# The maximum zone-centre phonon frequency without LO shift, bulk modulus and shear modulus of crystals that contain molybdenum

With PET-MAD-S 1.6 in UPET, the maximum zone-centre phonon frequency without LO shift, bulk modulus and shear modulus were calculated for 8 crystals that contain molybdenum, and the table collects the results. Only the mean atomic mass is taken directly from the formula.

| crystal | structure | max. phonon at Γ, no LO shift (cm⁻¹) | mean atomic mass (u) | bulk modulus (GPa) | shear modulus (GPa) |
|---|---|---|---|---|---|
| ZrWMo4N6 | P3m1 | 570.36 | 61.91 | 295.03 | 171.48 |
| WMo3N4 | Fmm2 | 551.59 | 65.96 | 291.33 | 116.67 |
| RuMoN2 | R-3m | 731.13 | 56.26 | 282.70 | 101.29 |
| TaMoN2 | C2/m | 560.56 | 76.23 | 276.46 | 169.32 |
| Zr2NbMo2C5 | I4/mmm | 660.39 | 52.73 | 252.86 | 132.97 |
| TiMoSi2 | Pmc2_1 | 463.16 | 50.00 | 181.41 | 100.94 |
| Ti3MoSi3Ge | Pm | 444.67 | 49.55 | 136.92 | 66.90 |
| Al4CuMo | I4/mmm | 379.59 | 44.57 | 93.12 | 53.39 |

A higher mean atomic mass mostly goes with a higher bulk modulus. The tendency does not hold for TaMoN2 and ZrWMo4N6: the mean atomic mass of TaMoN2 is higher (76.23 u against 61.91 u), but its bulk modulus, 276.46 GPa, is lower than that of ZrWMo4N6, 295.03 GPa.